# Crystals of space group Fmm2 and their density, formation energy and mean nearest-neighbour distance

For 17 crystals of space group Fmm2, we compute the density, formation energy and mean nearest-neighbour distance with r2SCAN, using the unnamed plane-wave code, and collect the results in the table below.

| crystal | density (g/cm³) | formation energy (eV/atom) | mean nearest-neighbour distance (Å) |
|---|---|---|---|
| Sc7AlN8 | 3.64 | -1.965 | 2.07 |
| La3Eu3Ga2O10 | 7.49 | -2.914 | 2.09 |
| Ta2V2C3N | 10.42 | -0.458 | 2.15 |
| Nb4CN3 | 8.03 | -1.093 | 2.23 |
| Cu2HgSiSe2S2 | 5.76 | -0.428 | 2.28 |
| Co2Ni2Si7Sn | 5.63 | -0.293 | 2.30 |
| Cs2PtCl3F3 | 4.39 | -1.934 | 2.40 |
| Cs2PtBr3F3 | 4.78 | -1.820 | 2.47 |
| Cs2PtI3F3 | 4.83 | -1.666 | 2.50 |
| Al12Ni2Rh6Ir3Ru | 9.21 | -1.021 | 2.54 |
| Ti3MoSi2 | 5.44 | -0.672 | 2.55 |
| Sn2Se3S | 5.58 | -0.192 | 2.57 |
| Al3Cu2Sn | 5.71 | -0.033 | 2.58 |
| Pb2Se3S | 7.15 | -0.406 | 2.59 |
| ZrTa2NbSi2 | 9.93 | -0.653 | 2.64 |
| Hg2Pb2Te3Se | 6.70 | -0.220 | 2.83 |
| CuAg11Sn4 | 9.70 | 0.037 | 2.90 |

The formation energy ranges from -2.914 eV/atom for La3Eu3Ga2O10 up to 0.037 eV/atom for CuAg11Sn4. The mean nearest-neighbour distance and the formation energy mostly rise together: a larger mean nearest-neighbour distance usually comes with a higher formation energy.

The trend breaks for Cs2PtBr3F3 and Ta2V2C3N. Although the mean nearest-neighbour distance of Cs2PtBr3F3 is larger (2.47 Å, compared with 2.15 Å for Ta2V2C3N), the formation energy of Cs2PtBr3F3 is lower (-1.820 eV/atom, compared with -0.458 eV/atom). If we split the table, the 3 crystals that contain fluorine reach a mean formation energy of -1.807 eV/atom, and the rest reach -0.737 eV/atom. Here only one element changes, each time to the one below it in the same group, and the formation energy grows every time (Cs2PtCl3F3 -1.934 eV/atom, Cs2PtBr3F3 -1.820 eV/atom, Cs2PtI3F3 -1.666 eV/atom).